### Calculated minimum direct gaps for crystals that contain niobium

Values of minimum direct gaps for 12 crystals that contain niobium are given below. They were computed with GPAW using PBEsol. Structure relaxation was carried out with r2SCAN prior to the calculations reported here. Unlike the other columns, mean atomic mass does not come from the calculations but from the formula.

```
crystal	minimum direct gap (eV)	mean atomic mass (u)
NbAlSi2O8 (I-4m2)	3.498	25.3
ScNbPb2O6 (Amm2)	2.657	64.8
Cs2TaNbO6 (Pmm2)	2.624	63.6
NbBiO4 (P-1)	2.520	61.0
Nb2O5 (C2/m)	2.408	38.0
LaNbSi2O8 (I-4m2)	2.363	34.7
NbAlO4 (P-4m2)	2.182	30.6
Ba2NbBiO6 (I4/m)	2.073	67.3
NbAsO4 (P-1)	2.049	38.6
NbAlPb2O6 (Amm2)	1.363	63.0
Hf2NbIrO8 (Cmm2)	0.643	64.2
NbO2 (I4_1/a)	0.511	41.6
```

Minimum direct gap ranges from 0.511 eV for NbO2 to 3.498 eV for NbAlSi2O8. Across the listed crystals, mean atomic mass and minimum direct gap vary without a clear connection. With mean atomic mass values of 63.6 u and 64.2 u, Cs2TaNbO6 and Hf2NbIrO8 are close in mean atomic mass. Their minimum direct gap differs clearly: 2.624 eV against 0.643 eV.